Volume per atom, density, formation energy and band gap calculated for crystals of space group P-4m2

Here the volume per atom, density, formation energy and band gap of 11 crystals of space group P-4m2 are shown. Each value was calculated in VASP 6.6.1, with LAK as the method.

| crystal | volume per atom (Å³) | density (g/cm³) | formation energy (eV/atom) | band gap (eV) |
|---|---|---|---|---|
| GeSn2C | 22.8 | 5.9 | 0.6249 | 0.000 |
| SiGeSn2 | 29.4 | 4.8 | 0.1189 | 0.269 |
| HfSiC2 | 13.3 | 7.2 | -0.0752 | 0.259 |
| GaInSb2 | 34.1 | 5.2 | -0.2943 | 0.000 |
| Ga3InAs4 | 25.4 | 5.1 | -0.4613 | 0.651 |
| GaAl3N4 | 10.8 | 4.0 | -1.3617 | 4.255 |
| YCuS2 | 24.2 | 3.7 | -1.4846 | 1.755 |
| Zn3CdO4 | 13.4 | 5.8 | -1.6652 | 0.801 |
| HfSnO4 | 11.5 | 8.7 | -2.8800 | 2.838 |
| ScNbO4 | 11.0 | 5.1 | -3.2205 | 2.282 |
| ZrHfO4 | 11.5 | 8.1 | -3.8536 | 4.959 |

Of all crystals in the table, GaInSb2 has the largest volume per atom, 34.1 Å³, while GaAl3N4 has the smallest volume per atom, 10.8 Å³. It can be seen that band gap and volume per atom mostly run in opposite directions: the crystals with a larger band gap usually have a smaller volume per atom.

Not all crystals follow the trend, as YCuS2 and HfSiC2 show. The band gap is larger for YCuS2 (1.755 eV versus 0.259 eV), but the volume per atom of YCuS2, 24.2 Å³, is larger than that of HfSiC2, 13.3 Å³. The table can be split into the 4 crystals that contain oxygen and the rest. The mean volume per atom is 11.8 Å³ for the first group and 22.9 Å³ for the second.